For 9 crystals of three elements, the mean nearest-neighbour distance and formation energy were obtained from PET-OMAD-S calculations carried out with UPET, and the results are collected in the following table. Mean atomic masses are fixed by the chemical formula and therefore require no calculation.

| crystal | structure | mean nearest-neighbour distance (Å) | mean atomic mass (u) | formation energy (eV/atom) |
|---|---|---|---|---|
| Ta2Nb3N5 | R-3m | 2.179 | 71 | -1.16 |
| Zr2TiC3 | I4/mmm | 2.210 | 44 | -0.86 |
| Al4AsP3 | P-43m | 2.384 | 34 | -0.53 |
| LuGaSn | Imma | 2.850 | 121 | -0.42 |
| Cd4Te3Se | P3m1 | 2.744 | 114 | -0.41 |
| Ta5Pt2W | P-4m2 | 2.621 | 185 | -0.37 |
| Cd2AsCl | R3m | 2.598 | 84 | -0.32 |
| SiC2N4 | Pn-3m | 1.275 | 15 | -0.25 |
| CdCu2Ag | P4/mmm | 2.720 | 87 | 0.06 |

A larger mean nearest-neighbour distance is usually accompanied by a higher mean atomic mass in this table. Not every pair follows the trend. Al4AsP3, whose mean nearest-neighbour distance is larger than that of Ta2Nb3N5 (2.384 Å versus 2.179 Å), has a mean atomic mass of 34 u, which is lower than the 71 u found for Ta2Nb3N5. Of all the entries, LuGaSn shows the largest mean nearest-neighbour distance (2.850 Å) and SiC2N4 the smallest (1.275 Å).